Each row is one of 6 films with (111) faces, and the columns give the maximum atomic spin moment and work function. The numbers are calculated, using RPBE as implemented in SIESTA. One thing to keep in mind is that the structures were relaxed with PBE before these calculations were done.

| crystal | crystal structure | film | max. spin moment of an atom (μB) | work function (eV) |
|---|---|---|---|---|
| InNi3(111) | Cu3Au type | 8.6 Å | 0.330 | 4.234 |
| TaNi2Cu3(111) | – | 13 Å, Ta at the surface | 0.692 | 3.180 |
| Ni2Cu3Pt(111) | – | 13 Å, Pt at the surface | 0.729 | 5.093 |
| VNi2Cu3(111) | – | 13 Å, V at the surface | 2.178 | 3.478 |
| MnBe3B2(111) | – | 11 Å, Mn at the surface | 3.138 | 3.107 |
| MnPt3(111) | Cu3Au type | 9.1 Å | 4.254 | 4.875 |

Of all the crystals here, Ni2Cu3Pt(111) has the largest work function, at 5.093 eV, and MnBe3B2(111) has the smallest, at 3.107 eV. If you look for a relation between the maximum atomic spin moment and the work function here, you won't find a clear one.